# Volume per atom, maximum atomic spin moment and formation energy calculated for crystals of space group P3m1

Here the volume per atom, maximum atomic spin moment and formation energy of 14 crystals of space group P3m1 are shown. Each value was calculated in VASP, with PBE+U as the method.

```
crystal,volume per atom (Å³),max. spin moment of an atom (μB),formation energy (eV/atom)
Eu3Au14Bi,21.40,6.72,-0.43
MnHg4O5,17.64,4.58,-0.79
BaNaVO4,16.02,0.00,-2.74
Ba5V2Cr3O14,14.91,2.87,-2.71
Ba3MnOs2O9,13.77,4.56,-2.36
MgMnZn8O10,12.57,4.56,-1.92
Sr6Cr5PtO18,12.45,2.83,-2.47
MgZn7Co2O10,12.37,2.70,-1.80
YZnCr3O8,11.99,2.65,-2.39
NaYMn3O8,11.74,3.14,-2.19
YMn3CuO8,11.59,3.28,-2.08
LiYV3O8,11.51,1.03,-2.77
LiYCr3O8,11.29,2.22,-2.47
LiLuCr3O8,11.00,2.22,-2.47
```

Of all crystals in the table, Eu3Au14Bi has the largest maximum atomic spin moment, 6.72 μB, while BaNaVO4 has the smallest maximum atomic spin moment, 0.00 μB. As a rule, crystals with a higher formation energy are seen to have a larger maximum atomic spin moment as well, although there are exceptions. The trend does not hold everywhere. Compared with Ba3MnOs2O9, MgZn7Co2O10 has a higher formation energy (-1.80 eV/atom against -2.36 eV/atom), but its maximum atomic spin moment is smaller (2.70 μB against 4.56 μB). A second case of this kind is given by YZnCr3O8 and Ba5V2Cr3O14. The formation energy is -2.39 eV/atom for YZnCr3O8 and -2.71 eV/atom for Ba5V2Cr3O14, so it is higher for YZnCr3O8. The maximum atomic spin moment, however, is 2.65 μB for YZnCr3O8 and 2.87 μB for Ba5V2Cr3O14, which means that it is smaller for YZnCr3O8.